# Calculated lattice parameters a of crystals of the NiAs type

The table lists the lattice parameters a of 14 crystals of the NiAs type, which we calculate with revTPSS in VASP 6.6.1. The formula fixes the mean atomic mass, so this column is not a calculated result.

| crystal | a (Å) | mean atomic mass (u) |
|---|---|---|
| AlN | 2.8419 | 20.49 |
| GaN | 2.9730 | 41.87 |
| NiAs | 3.5916 | 66.81 |
| ZrTe | 3.6906 | 109.41 |
| AlAs | 3.7307 | 50.95 |
| CrSb | 3.9557 | 86.88 |
| MnSb | 4.0288 | 88.35 |
| PdSb | 4.0808 | 114.09 |
| MoSb | 4.2974 | 108.86 |
| AuSn | 4.3270 | 157.84 |
| WSb | 4.3370 | 152.80 |
| PtBi | 4.3618 | 202.03 |
| InSn | 4.4475 | 116.76 |
| PbTe | 4.5132 | 167.40 |

Sorting by lattice parameter a, we find that the mean atomic mass mostly rises along with it. A comparison of CrSb and ZrTe runs against this tendency. CrSb has the larger lattice parameter a of the two (3.9557 Å against 3.6906 Å), while its mean atomic mass (86.88 u) is lower than that of ZrTe (109.41 u). Going down the group in the series CrSb 3.9557 Å, MoSb 4.2974 Å, WSb 4.3370 Å, we see the lattice parameter a increase step by step. The lattice parameter a spans from 2.8419 Å for AlN to 4.5132 Å for PbTe. The lattice parameter a barely separates MoSb (4.2974 Å) from PtBi (4.3618 Å), while the mean atomic mass does: 108.86 u against 202.03 u.